Using MACE-MPA-0 as implemented in MACE 0.3.16, the change in volume per atom and substitution energy were computed for 10 point defects in crystals that contain gallium. The table summarizes these values.

```json
[
  {"crystal": "Hf5GaSn3", "crystal structure": "P6_3/mcm", "defect": "Sc-doped, cell of 36 atoms", "change in volume (%)": 0.186, "substitution energy (eV)": -0.28},
  {"crystal": "Ga4In2Sb3P3", "crystal structure": "Pmm2", "defect": "Sn-doped, cell of 24 atoms", "change in volume (%)": 0.069, "substitution energy (eV)": 0.23},
  {"crystal": "Ga2SbAs", "crystal structure": "P-4m2", "defect": "In-doped, cell of 32 atoms", "change in volume (%)": 1.432, "substitution energy (eV)": 0.23},
  {"crystal": "GaPt", "crystal structure": "P2_13", "defect": "Si-doped, cell of 32 atoms", "change in volume (%)": -0.407, "substitution energy (eV)": 0.30},
  {"crystal": "GaAlP2", "crystal structure": "R3m", "defect": "Zn-doped, cell of 28 atoms", "change in volume (%)": 0.249, "substitution energy (eV)": 0.51},
  {"crystal": "Al3Ga2SbAs4", "crystal structure": "R3m", "defect": "Cd-doped, cell of 30 atoms", "change in volume (%)": 1.921, "substitution energy (eV)": 0.59},
  {"crystal": "AlGa7As8", "crystal structure": "Pm", "defect": "Ge-doped, cell of 32 atoms", "change in volume (%)": 0.314, "substitution energy (eV)": 0.97},
  {"crystal": "AlGaGeO5", "crystal structure": "Pc", "defect": "Sn-doped, cell of 32 atoms", "change in volume (%)": 2.286, "substitution energy (eV)": 1.33},
  {"crystal": "GaIn2P3", "crystal structure": "P3m1", "defect": "Pb-doped, cell of 24 atoms", "change in volume (%)": 1.236, "substitution energy (eV)": 1.33},
  {"crystal": "AlGa4N5", "crystal structure": "I-4", "defect": "Se-doped, cell of 30 atoms", "change in volume (%)": 4.716, "substitution energy (eV)": 1.98}
]
```

Of all the entries, Sc-doped Hf5GaSn3 shows the lowest substitution energy and Se-doped AlGa4N5 the highest, with values of -0.28 eV and 1.98 eV respectively. In general, the change in volume per atom is larger where the substitution energy is higher, with some exceptions.

Not every pair follows this rule. With 0.51 eV against 0.23 eV, Zn-doped GaAlP2 has a higher substitution energy than In-doped Ga2SbAs, but its change in volume per atom is smaller: 0.249 % compared with 1.432 %. The same kind of departure appears when Si-doped GaPt is compared with Sc-doped Hf5GaSn3. At 0.30 eV, the substitution energy of Si-doped GaPt is higher than that of Sc-doped Hf5GaSn3, which is -0.28 eV, but the change in volume per atom of Si-doped GaPt, at -0.407 %, is smaller than the value of 0.186 % for Sc-doped Hf5GaSn3. The mean substitution energy is 1.08 eV among the 5 crystals that contain aluminium and 0.36 eV among those that do not.

The defects are neutral, and their energies refer to atoms exchanged with the pure elements.